# Density and lattice parameter a for crystals of space group P3m1 that contain selenium: calculated values

Here we have 8 crystals of space group P3m1 that contain selenium. Their density and lattice parameter a were computed with rev-vdW-DF2, using VASP.

```
crystal     density (g/cm³)  a (Å)
Sn4Te6SeS             6.324   4.08
GaIn7GeSe7            5.428   3.99
GaInSe2               5.211   3.92
TiNbTe2Se2            6.206   3.58
PdWSeS3               6.756   3.39
WMo3Te2Se6            7.673   3.36
TaMoSe3S              7.339   3.34
TaMoSeS3              6.489   3.28
```

The largest lattice parameter a in the table belongs to Sn4Te6SeS (4.08 Å), the smallest to TaMoSeS3 (3.28 Å). There is a clear tendency in the table for a larger lattice parameter a to come with a lower density. Look at Sn4Te6SeS and GaInSe2 to see that the rule is not strict: Sn4Te6SeS has a larger lattice parameter a (4.08 Å against 3.92 Å), but a higher density (6.324 g/cm³ against 5.211 g/cm³). Among the crystals that contain molybdenum, 3 in number, the mean lattice parameter a is 3.33 Å. For the other crystals it is 3.79 Å.